Minimum direct gap, mean nearest-neighbour distance and surface energy for a set of films with (110) faces

The minimum direct gap, mean nearest-neighbour distance and surface energy given here for 9 films with (110) faces were calculated, with r2SCAN as the method and VASP 6.6.1 as the code.

```
crystal,crystal structure,film,minimum direct gap (eV),mean nearest-neighbour distance (Å),surface energy (J/m²)
BP(110),zinc blende,16.0 Å,1.7,1.9411,2.10
MgO(110),rock salt,8.8 Å,2.7,2.0259,2.51
ScAlN2(110),P4/mmm,10.7 Å,1.7,2.0808,1.10
PaYO4(110),I4_1/amd,7.5 Å,3.4,2.1892,1.37
TlCuSe2(110),I-42d,6.2 Å,0.3,2.4099,0.35
TiRuTe(110),half-Heusler,10.7 Å,0.4,2.5452,1.39
K2O(110),antifluorite,4.5 Å,1.2,2.5705,0.33
LiMgAs(110),half-Heusler,4.4 Å,2.1,2.5724,0.70
CsCl(110),CsCl type,5.6 Å,5.1,3.4955,0.18
```

Of all entries, MgO(110) has the highest surface energy (2.51 J/m²), while CsCl(110) has the lowest (0.18 J/m²). In most cases, the crystal with the larger mean nearest-neighbour distance has the lower surface energy. An example that does not fit is TiRuTe(110), whose mean nearest-neighbour distance (2.5452 Å) is larger than that of ScAlN2(110) (2.0808 Å), although its surface energy (1.39 J/m²) is higher than that of ScAlN2(110) (1.10 J/m²). TiRuTe(110) and K2O(110) have nearly the same mean nearest-neighbour distance (2.5452 Å and 2.5705 Å), but clearly different surface energy: 1.39 J/m² against 0.33 J/m².